### Computed formation energy and mean nearest-neighbour distance of crystals that contain tin

We run SIESTA 5.4.2 with AM05 on 10 crystals that contain tin and report their calculated formation energy and mean nearest-neighbour distance in the table. Unlike the other columns, the mean atomic mass depends only on the formula.

```
crystal               formation energy (eV/atom)  mean atomic mass (u)  mean nearest-neighbour distance (Å)
CaIn2Sn (P4/mmm)                           -0.40                 97.11                                 3.25
Sn5Te4S (I4/mmm)                           -0.31                113.60                                 3.04
ZnSnPb6Te5Se3 (Amm2)                       -0.40                143.89                                 3.03
Cu3Ag3Sn2 (Pmm2)                            0.06                 93.96                                 2.76
Si5GeSn2 (P1)                               0.10                 56.31                                 2.43
CsTlSnF6 (P3m1)                            -2.49                 63.33                                 2.22
SrSnO3 (I4/mcm)                            -2.32                 50.87                                 2.18
CaSnO3 (I4/mcm)                            -2.26                 41.36                                 2.14
NbSn2BiO6 (Amm2)                           -1.63                 63.53                                 2.05
VSnO4 (I4_1md)                             -1.99                 38.94                                 1.94
```

A higher mean atomic mass tends to go with a larger mean nearest-neighbour distance in this set. One exception involves ZnSnPb6Te5Se3 and CaIn2Sn. The mean atomic mass of ZnSnPb6Te5Se3 is higher (143.89 u against 97.11 u), but its mean nearest-neighbour distance is smaller (3.03 Å against 3.25 Å). The comparison of NbSn2BiO6 with Si5GeSn2 gives a further exception. With 63.53 u against 56.31 u, NbSn2BiO6 has the higher mean atomic mass, while its mean nearest-neighbour distance of 2.05 Å is smaller than the 2.43 Å of Si5GeSn2. Of all entries, CaIn2Sn has the largest mean nearest-neighbour distance, at 3.25 Å, and VSnO4 has the smallest, at 1.94 Å.